# Calculated elastic constant C11 and mean nearest-neighbour distance of crystals that contain iodine

The table below lists the calculated elastic constant C11 and mean nearest-neighbour distance of 18 crystals that contain iodine. All values were obtained with MACE-MPA-0+D3(BJ) in MACE.

| crystal | structure | C11 (GPa) | mean nearest-neighbour distance (Å) |
|---|---|---|---|
| SbAsI3Cl3 | P3 | 13.60 | 2.57 |
| Li4I3Cl | P3m1 | 30.22 | 2.58 |
| GaSbI3Cl3 | P3 | 23.17 | 2.58 |
| NiIBr | R3m | 67.79 | 2.60 |
| SI2 | rutile | 0.11 | 2.68 |
| BiSbI3Cl3 | P3 | 19.82 | 2.76 |
| AgI | wurtzite | 35.20 | 2.81 |
| CdI2 | P4_2/nmc | 28.47 | 2.81 |
| SeI2 | rutile | 16.71 | 2.82 |
| HgI2 | P4_2/nmc | 18.36 | 2.85 |
| SnPbI6 | R3 | 18.93 | 2.94 |
| Cs2PtI6 | Fm-3m | 16.70 | 3.01 |
| Cs2GeI6 | Fm-3m | 14.12 | 3.07 |
| Hg2PbI6 | R3m | 17.62 | 3.10 |
| La2GeI2 | R-3m | 53.52 | 3.15 |
| Cs2SnI6 | Fm-3m | 15.69 | 3.18 |
| Cs2TeI6 | Fm-3m | 18.02 | 3.23 |
| Cs2RbI3 | I4/mmm | 16.66 | 3.71 |

For these crystals, knowing the elastic constant C11 says little about the mean nearest-neighbour distance. At the upper end of the elastic constant C11 column stands NiIBr with 67.79 GPa. At the lower end stands SI2 with 0.11 GPa. Although SeI2 and Cs2RbI3 are very close in elastic constant C11, at 16.71 GPa and 16.66 GPa, their values of the mean nearest-neighbour distance, 2.82 Å and 3.71 Å, are clearly apart.